Using the unnamed code and the r2SCAN method, we computed the Poisson's ratio and density for 8 crystals of space group P3m1, and the table gathers them in one place.

```
crystal    Poisson's ratio  density (g/cm³)
HfMoN                0.273           11.664
TaWMoP3              0.248           10.315
WPN                  0.251           10.293
ZrMoN                0.281            7.913
TiMoN                0.276            7.192
SiSn7                0.254            5.364
GaIn2As2P            0.274            5.176
InAlSb2              0.271            4.961
```

Of all the crystals in the table, ZrMoN has the highest Poisson's ratio, at 0.281, and TaWMoP3 has the lowest, at 0.248. Knowing the density of a crystal here tells us little about its Poisson's ratio. If we separate the 3 crystals that contain phosphorus from the rest, the mean Poisson's ratio comes to 0.258 for that group and 0.271 for the others.